# Worked example: elastic constant C44, Poisson's ratio and maximum zone-centre phonon frequency without LO shift of crystals of space group P4/mmm

For this exercise we take 8 crystals of space group P4/mmm and tabulate their elastic constant C44, Poisson's ratio and maximum zone-centre phonon frequency without LO shift. Every value was calculated with PET-MAD-S 1.6, using UPET 0.3.1.

| crystal | C44 (GPa) | Poisson's ratio | max. phonon at Γ, no LO shift (cm⁻¹) |
|---|---|---|---|
| Ba2SbI | 8 | 0.272 | 115.8 |
| Pt5PbSb | 22 | 0.401 | 162.0 |
| PtRhMo6 | 106 | 0.382 | 214.0 |
| TiTaRu2 | 85 | 0.294 | 235.2 |
| Cs2GeSnCl6 | 9 | 0.292 | 235.8 |
| TiTaAl2 | 109 | 0.334 | 312.4 |
| YScN2 | 138 | 0.172 | 514.2 |
| NbVC2 | 111 | 0.248 | 619.8 |

Of all the crystals listed, NbVC2 has the highest maximum zone-centre phonon frequency without LO shift (619.8 cm⁻¹) and Ba2SbI the lowest (115.8 cm⁻¹). Crystals with a higher elastic constant C44 tend, on the whole, to have a higher maximum zone-centre phonon frequency without LO shift as well. Compare PtRhMo6 with Cs2GeSnCl6. The elastic constant C44 of PtRhMo6 is higher (106 GPa against 9 GPa), while its maximum zone-centre phonon frequency without LO shift is lower (214.0 cm⁻¹ against 235.8 cm⁻¹). Compare TiTaAl2 and NbVC2. Their elastic constants C44 are nearly equal (109 GPa and 111 GPa), whereas the maximum zone-centre phonon frequency without LO shift is 312.4 cm⁻¹ for the one and 619.8 cm⁻¹ for the other.